The table lists the formation energy and net spin moment per atom outside the frozen 4f shells of 7 crystals of space group P6_3/mmc, calculated with PBE in VASP 6.6.1. Mean atomic masses are taken from the chemical formula, not calculated.

| crystal | formation energy (eV/atom) | mean atomic mass (u) | net moment per atom, without frozen 4f (μB) |
|---|---|---|---|
| Sm3Fe3B2C3 | 0.070 | 61.48 | 0.31 |
| Ho2Ga3Co | -0.528 | 99.66 | 0.06 |
| Tm2Co3Sn | -0.330 | 105.56 | 0.00 |
| Dy9Nb4Ni | 0.056 | 135.20 | 0.00 |
| TbMn9In2 | 0.149 | 73.58 | 0.44 |
| Nd6Hf3Cr4Ni | 0.343 | 119.11 | 0.11 |
| TmCrSi3 | -0.419 | 61.04 | 0.26 |

Mean atomic mass and net spin moment per atom outside the frozen 4f shells mostly move in opposite directions in this set. TbMn9In2 has a higher mean atomic mass than TmCrSi3, 73.58 u against 61.04 u, but a larger net spin moment per atom outside the frozen 4f shells, 0.44 μB against 0.26 μB. This runs against the trend.